Calculations with HSE06 in the unnamed plane-wave code gave the density and mean nearest-neighbour distance of the 14 crystals that contain germanium shown below. Mean atomic masses are taken from the formulas, not from the calculations.

| crystal | structure | density (g/cm³) | mean nearest-neighbour distance (Å) | mean atomic mass (u) |
|---|---|---|---|---|
| BaSrCu2Ge6 | Amm2 | 6.31 | 2.69 | 79 |
| WMoSiGe3 | Amm2 | 10.05 | 2.63 | 88 |
| Ti2TaSi4Ge2 | C222 | 6.75 | 2.56 | 59 |
| MoGe | P2_13 | 9.24 | 2.47 | 84 |
| Ti2NiPtGe2 | P-4m2 | 8.53 | 2.47 | 82 |
| Ga4SiGeS2 | I-4 | 4.19 | 2.41 | 55 |
| GeSe2 | I-42d | 4.45 | 2.37 | 77 |
| Co2SiGe | P2_1 | 8.18 | 2.29 | 55 |
| Ge3Se5O | P1 | 4.51 | 2.17 | 70 |
| GeSnC2 | P-4m2 | 6.48 | 2.06 | 54 |
| Si2GeC | Cm | 3.93 | 2.03 | 35 |
| ZnGeO3 | R-3 | 6.25 | 1.89 | 37 |
| SrCoGe2O6 | C2/c | 5.09 | 1.85 | 39 |
| GeO2 | P3_121 | 4.12 | 1.74 | 35 |

At the two ends of the range in density stand WMoSiGe3, with 10.05 g/cm³, and Si2GeC, with 3.93 g/cm³. The mean atomic mass and the density broadly increase together across the table. The trend does not hold for GeSe2 against GeSnC2. Although GeSe2 has a higher mean atomic mass, 77 u compared with 54 u, its density of 4.45 g/cm³ is lower than the 6.48 g/cm³ of GeSnC2. Density is the mean atomic mass over the volume per atom. The atoms of GeSe2 are heavier, but its volume per atom, 28.663 Å³, exceeds that of GeSnC2, 13.797 Å³, by enough to make GeSe2 the less dense crystal. Averaged over the 4 crystals that contain oxygen, the density is 4.99 g/cm³. The remaining crystals average 6.81 g/cm³.